## Point defects in crystals that contain mercury: maximum shift of a host atom and density of states near the Fermi level

Each of the 8 point defects in crystals that contain mercury in this table has its maximum shift of a host atom and density of states near the Fermi level given, calculated with r2SCAN in VASP.

```
crystal     crystal structure                                               defect  max. shift of a host atom (Å)  DOS within 0.4 eV of the Fermi level (states/eV per atom)
YHg                 CsCl type                    Hg interstitial, cell of 33 atoms                            1.3                                                      0.708
Mg2ZnHgO4              P4/mmm  O vacancy (next to 2 Hg and 4 Mg), cell of 31 atoms                            0.9                                                      0.002
LaTlHg2               Heusler                         Tl vacancy, cell of 31 atoms                            0.3                                                      0.450
Na2Li4HgPb             P4/mmm                  Na-on-Pb antisite, cell of 32 atoms                            0.2                                                      0.368
BaHg                CsCl type                         Ba vacancy, cell of 31 atoms                            0.2                                                      0.808
Mg5Hg3               P6_3/mcm    Hg-on-Mg antisite (5-fold site), cell of 32 atoms                            0.1                                                      0.282
KHg2                     Imma                          K vacancy, cell of 23 atoms                            0.1                                                      0.451
Ba2CuHgO4              P4/mmm                  Hg-on-Ba antisite, cell of 32 atoms                            0.1                                                      0.120
```

No clear link between the maximum shift of a host atom and the density of states near the Fermi level shows up in these rows.